## Table of minimum direct gap and mean nearest-neighbour distance for crystals that contain nitrogen

We calculated the minimum direct gap and mean nearest-neighbour distance of 13 crystals that contain nitrogen. The method was PBEsol, and the program was VASP. The results are in the table.

```json
[
  {"crystal": "MgN2O6", "structure": "Pa-3", "minimum direct gap (eV)": 3.785, "mean nearest-neighbour distance (Å)": 1.3485},
  {"crystal": "ZnInSiN3", "structure": "Cc", "minimum direct gap (eV)": 1.859, "mean nearest-neighbour distance (Å)": 1.8484},
  {"crystal": "Zr3Ge3N8", "structure": "C2", "minimum direct gap (eV)": 1.513, "mean nearest-neighbour distance (Å)": 1.8908},
  {"crystal": "Al7GaN8", "structure": "Pm", "minimum direct gap (eV)": 3.782, "mean nearest-neighbour distance (Å)": 1.8940},
  {"crystal": "Na3BN2", "structure": "P2_1/c", "minimum direct gap (eV)": 1.827, "mean nearest-neighbour distance (Å)": 1.8974},
  {"crystal": "Zr5SiN8", "structure": "R-3m", "minimum direct gap (eV)": 0.802, "mean nearest-neighbour distance (Å)": 2.0387},
  {"crystal": "Al3InN4", "structure": "I4/mmm", "minimum direct gap (eV)": 3.208, "mean nearest-neighbour distance (Å)": 2.0457},
  {"crystal": "Zr3N2O3", "structure": "Cmcm", "minimum direct gap (eV)": 2.908, "mean nearest-neighbour distance (Å)": 2.0985},
  {"crystal": "Y6ZnSiN8", "structure": "Pm", "minimum direct gap (eV)": 1.247, "mean nearest-neighbour distance (Å)": 2.1120},
  {"crystal": "Sc4Al3N7", "structure": "R3m", "minimum direct gap (eV)": 1.303, "mean nearest-neighbour distance (Å)": 2.1358},
  {"crystal": "Sc3AlIn2N6", "structure": "C2/m", "minimum direct gap (eV)": 1.314, "mean nearest-neighbour distance (Å)": 2.1797},
  {"crystal": "K2Zr2Au2PN3", "structure": "Fmm2", "minimum direct gap (eV)": 0.423, "mean nearest-neighbour distance (Å)": 2.1970},
  {"crystal": "Sc5GaInN7", "structure": "Cm", "minimum direct gap (eV)": 1.089, "mean nearest-neighbour distance (Å)": 2.1991}
]
```

MgN2O6 had the largest minimum direct gap in the table, 3.785 eV. K2Zr2Au2PN3 had the smallest, 0.423 eV. Minimum direct gap and mean nearest-neighbour distance tended to move in opposite directions. A larger minimum direct gap usually came with a smaller mean nearest-neighbour distance. The tendency failed for Al3InN4 and Zr3Ge3N8. Al3InN4 had a larger minimum direct gap (3.208 eV against 1.513 eV). But its mean nearest-neighbour distance of 2.0457 Å was larger than the 1.8908 Å of Zr3Ge3N8. Compare MgN2O6 with Al7GaN8. Their minimum direct gap values were close, 3.785 eV and 3.782 eV. Their mean nearest-neighbour distance values, 1.3485 Å and 1.8940 Å, were clearly apart.